The rows hold 15 crystals that contain sulfur. Their volume per atom, minimum direct gap and density are calculated values, obtained with r2SCAN+rVV10 in VASP 6.6.1. The mean atomic masses need no calculation. The formulas fix them.

```
crystal             mean atomic mass (u)  volume per atom (Å³)  minimum direct gap (eV)  density (g/cm³)
Mg2SeS (P4/mmm)                     39.9                18.824                      2.9              3.5
Ni2P2Se3S3 (R3)                     51.2                19.935                      1.3              4.3
W2Mo2Se7S (P3m1)                    95.4                20.383                      0.8              7.8
Mo2Te3S (Imm2)                     101.1                24.092                      0.7              7.0
Ge2Sb2S5 (P-3m1)                    61.0                22.139                      0.5              4.6
LiYS2 (R-3m)                        40.0                20.111                      3.3              3.3
Zn3Bi2S2Cl8 (C2/m)                  64.1                23.595                      3.1              4.5
AlPS4 (I-4)                         31.0                22.003                      3.0              2.3
AlSiS (R-3m)                        29.0                21.356                      1.9              2.3
Ge2Sn2Te2SeS (Pm)                   93.6                27.547                      0.5              5.6
ZnCd3Se2S2 (Cm)                     78.1                25.247                      1.4              5.1
BiAsTe2S (R3m)                     114.2                28.622                      0.5              6.6
Ge5Sn3Se4S4 (Pm)                    72.7                23.695                      1.1              5.1
Mo2Te3S (Cm)                       101.1                24.010                      1.1              7.0
Sn4TeSe2S (Pm)                      99.1                28.079                      0.9              5.9
```

Of the crystals, 5 contain tellurium. Their mean minimum direct gap is 0.7 eV, against 1.9 eV for the others. Crystals with a higher density tend to have a smaller minimum direct gap. Exceptions exist. Take Mo2Te3S (Cm): its density, 7.0 g/cm³, is higher than that of Ge2Sb2S5, 4.6 g/cm³. Yet its minimum direct gap, 1.1 eV, is larger than that of Ge2Sb2S5, 0.5 eV. Here too the tendency fails. The density of W2Mo2Se7S (7.8 g/cm³) is higher than that of Ge2Sn2Te2SeS (5.6 g/cm³), but the minimum direct gap of W2Mo2Se7S (0.8 eV) is larger than that of Ge2Sn2Te2SeS (0.5 eV).